**Crystals that contain carbon and their elastic constant C13, elastic constant C11, Young's modulus and elastic constant C12**

We tabulate the elastic constant C13, elastic constant C11, Young's modulus and elastic constant C12 for 9 crystals that contain carbon. Every entry was calculated. The method is MACE-MPA-0, and the program is MACE.

```
crystal    structure  C13 (GPa)  C11 (GPa)  Young's modulus (GPa)  C12 (GPa)
NbMo3C2N2       P3m1      270.6      572.7                 399.63     250.42
Hf4TiCN4         R3m      171.1      481.8                 387.34     173.34
Ta8C5           R-3m      185.0      472.0                 279.38     188.46
V3AlC2      P6_3/mmc      158.2      389.1                 331.94     140.31
Si4SnC5          R3m       78.9      372.7                 307.19     107.11
Nb6AlSiC4      P-6m2      165.8      356.9                 276.05     149.56
B2CS           I-42d      151.9      321.2                 307.07     121.45
HfSiC2        P6_3mc      113.3      196.2                  74.98     128.91
HfHgCO          P3m1       87.1      170.5                  82.64     100.84
```

The highest Young's modulus belongs to NbMo3C2N2, with 399.63 GPa. The lowest belongs to HfSiC2, with 74.98 GPa. Crystals with a higher Young's modulus mostly have a higher elastic constant C11 as well. This is a tendency, not a strict rule. An exception: Si4SnC5 has a Young's modulus of 307.19 GPa, above the 279.38 GPa of Ta8C5. Its elastic constant C11, 372.7 GPa, is lower than the 472.0 GPa of Ta8C5.